Using the unnamed code at the r2SCAN level, we calculated the density and electron–phonon coupling constant of 10 crystals that contain silver. The table summarizes the results.

<table>
<tr><th>crystal</th><th>structure</th><th>density (g/cm³)</th><th>electron–phonon coupling λ</th></tr>
<tr><td>LiAg7</td><td>Fm-3m</td><td>9.298</td><td>0.18</td></tr>
<tr><td>Cu3AgPt2</td><td>P3m1</td><td>13.753</td><td>0.16</td></tr>
<tr><td>CuAg3</td><td>I4/mmm</td><td>10.114</td><td>0.17</td></tr>
<tr><td>In2Ag</td><td>antifluorite</td><td>7.745</td><td>0.50</td></tr>
<tr><td>TiAl2Ag</td><td>P4/mmm</td><td>5.398</td><td>0.47</td></tr>
<tr><td>Al3Ag</td><td>I4/mmm</td><td>4.742</td><td>0.52</td></tr>
<tr><td>AgAu3</td><td>P-3m1</td><td>16.610</td><td>0.22</td></tr>
<tr><td>InAg7</td><td>Fm-3m</td><td>10.146</td><td>0.20</td></tr>
<tr><td>Ag3Pt</td><td>Cu3Au type</td><td>12.955</td><td>0.12</td></tr>
<tr><td>Al5Ag</td><td>Pmmm</td><td>4.141</td><td>0.46</td></tr>
</table>

In most cases, the density is lower where the electron–phonon coupling constant is larger. Compared with CuAg3, AgAu3 has a larger electron–phonon coupling constant, 0.22 against 0.17, and nevertheless a higher density, 16.610 g/cm³ against 10.114 g/cm³. Among these crystals, the density of AgAu3 is highest, at 16.610 g/cm³. That of Al5Ag is lowest, at 4.141 g/cm³. A mean density of 4.760 g/cm³ is found for the 3 crystals that contain aluminium, against 11.517 g/cm³ for all others.